Surface energy, ionisation energy, minimum direct gap and mean nearest-neighbour distance for films with (11-20) faces

I calculated the surface energy, ionisation energy, minimum direct gap and mean nearest-neighbour distance for 15 films with (11-20) faces with PBEsol, using VASP, and list the results below.

```
crystal            crystal structure   film  surface energy (J/m²)  ionisation energy (eV)  minimum direct gap (eV)  mean nearest-neighbour distance (Å)
YScAl2N4(11-20)                 R-3m  4.7 Å                   2.62                    3.51                     0.42                               2.0295
AlBAs2(11-20)                    R3m  5.5 Å                   0.62                    4.32                     0.55                               2.0866
Ga4CdAs4S(11-20)                 R3m  6.0 Å                   0.66                    5.16                     0.63                               2.4129
KMgAs(11-20)                  P6_3mc  6.7 Å                   0.46                    3.79                     0.75                               2.7427
ScInPN(11-20)                    R3m  5.6 Å                   0.80                    4.86                     1.11                               2.1547
Cd2HgTeS2(11-20)                P3m1  6.4 Å                   0.28                    5.54                     1.26                               2.5353
AlInO3(11-20)                    R3m  4.9 Å                   1.49                    6.13                     1.29                               1.8692
Zn4HgTe5(11-20)                  R3m  8.7 Å                   0.27                    5.14                     1.42                               2.6094
AlIn4As5(11-20)                  R3m  4.2 Å                   0.48                    5.23                     1.70                               2.5356
AlInAs2(11-20)                   R3m  4.2 Å                   0.54                    5.40                     1.81                               2.4758
Zn2PI(11-20)                    P3m1  6.1 Å                   0.35                    5.59                     2.12                               2.3569
ZnCd3Se2S2(11-20)                R3m  4.1 Å                   0.28                    5.91                     2.13                               2.4208
Sc2AlGaN4(11-20)                P3m1  6.6 Å                   1.55                    4.56                     2.23                               1.9197
Ga2PN(11-20)                     R3m  3.5 Å                   0.47                    5.73                     2.46                               1.9589
Mg2Zn2SeS3(11-20)               P3m1  5.9 Å                   0.54                    6.01                     2.71                               2.3317
```

I find the largest value of minimum direct gap for Mg2Zn2SeS3(11-20), 2.71 eV, and the smallest for YScAl2N4(11-20), 0.42 eV. Crystals with a higher ionisation energy mostly have a larger minimum direct gap as well. The tendency does not hold for Cd2HgTeS2(11-20) and Sc2AlGaN4(11-20). Although Cd2HgTeS2(11-20) has the higher ionisation energy, 5.54 eV compared with 4.56 eV, its minimum direct gap of 1.26 eV is smaller than the 2.23 eV of Sc2AlGaN4(11-20). I see the same kind of exception when comparing AlInO3(11-20) with Zn2PI(11-20). The ionisation energy of AlInO3(11-20) is higher, 6.13 eV against 5.59 eV, yet the minimum direct gap of AlInO3(11-20) is smaller, 1.29 eV against 2.12 eV for Zn2PI(11-20). Averaged over the 4 crystals that contain zinc, the minimum direct gap is 2.09 eV. For the rest it is 1.29 eV. With ionisation energy values of 5.16 eV and 5.23 eV, Ga4CdAs4S(11-20) and AlIn4As5(11-20) are almost equal in this respect, yet their minimum direct gap differs clearly: 0.63 eV against 1.70 eV.